For 9 crystals of space group P3m1 I calculated the maximum zone-centre phonon frequency without LO shift and basal-plane lattice thermal conductivity at 300 K with PBEsol, using the unnamed plane-wave code, and collected the results below.

```
crystal	max. phonon at Γ, no LO shift (cm⁻¹)	basal-plane lattice thermal conductivity at 300 K (W/(m K))
Ga3InAs2P2	358	16.7
AlIn5As2P4	446	13.0
Ga3AlAs4	364	31.3
Cd6Te3Se2S	268	3.3
MgCd2Se3	308	5.7
Cd3TeS2	286	4.5
ZnCd5Te6	183	4.2
MgHgTe2	242	2.2
Zn2Cd2TeS3	321	2.5
```

On the whole, basal-plane lattice thermal conductivity at 300 K goes up with maximum zone-centre phonon frequency without LO shift: where the maximum zone-centre phonon frequency without LO shift is higher, the basal-plane lattice thermal conductivity at 300 K tends to be higher too. Compare Zn2Cd2TeS3 and Cd3TeS2: Zn2Cd2TeS3 has a maximum zone-centre phonon frequency without LO shift of 321 cm⁻¹ and Cd3TeS2 one of 286 cm⁻¹, so Zn2Cd2TeS3 has the higher maximum zone-centre phonon frequency without LO shift. Its basal-plane lattice thermal conductivity at 300 K is lower, though: 2.5 W/(m K) for Zn2Cd2TeS3, 4.5 W/(m K) for Cd3TeS2. For the 3 crystals that contain arsenic, the maximum zone-centre phonon frequency without LO shift averages 389 cm⁻¹. The others average 268 cm⁻¹. The maximum zone-centre phonon frequency without LO shift hardly differs between Ga3InAs2P2 (358 cm⁻¹) and Ga3AlAs4 (364 cm⁻¹), yet the basal-plane lattice thermal conductivity at 300 K does: 16.7 W/(m K) against 31.3 W/(m K). The maximum zone-centre phonon frequency without LO shift runs from 183 cm⁻¹ for ZnCd5Te6 up to 446 cm⁻¹ for AlIn5As2P4.

Not all of these crystals are necessarily makeable, and these calculations can't settle that. Some exist only on paper.